Calculations with PBE+D3(BJ), carried out in VASP, provide the lattice parameter c and band gap of the 7 crystals of space group Pnma that contain selenium listed below.

| crystal | c (Å) | band gap (eV) |
|---|---|---|
| MoTeSe | 12.950 | 0.00 |
| P2Se3 | 12.257 | 0.34 |
| As2Se3 | 10.743 | 0.58 |
| GaSbSe3 | 10.084 | 0.76 |
| Bi2Se3 | 11.430 | 0.87 |
| Sb2SeS2 | 10.981 | 0.94 |
| InSeBr | 9.797 | 1.13 |

As a rule, though not without exceptions, the crystals with the larger band gap are those with the smaller lattice parameter c. The tendency is not followed by Bi2Se3 and As2Se3. Here Bi2Se3 has the larger band gap, 0.87 eV compared with 0.58 eV, while its lattice parameter c of 11.430 Å is larger than the value of 10.743 Å for As2Se3. The band gap ranges from 0.00 eV for MoTeSe to 1.13 eV for InSeBr.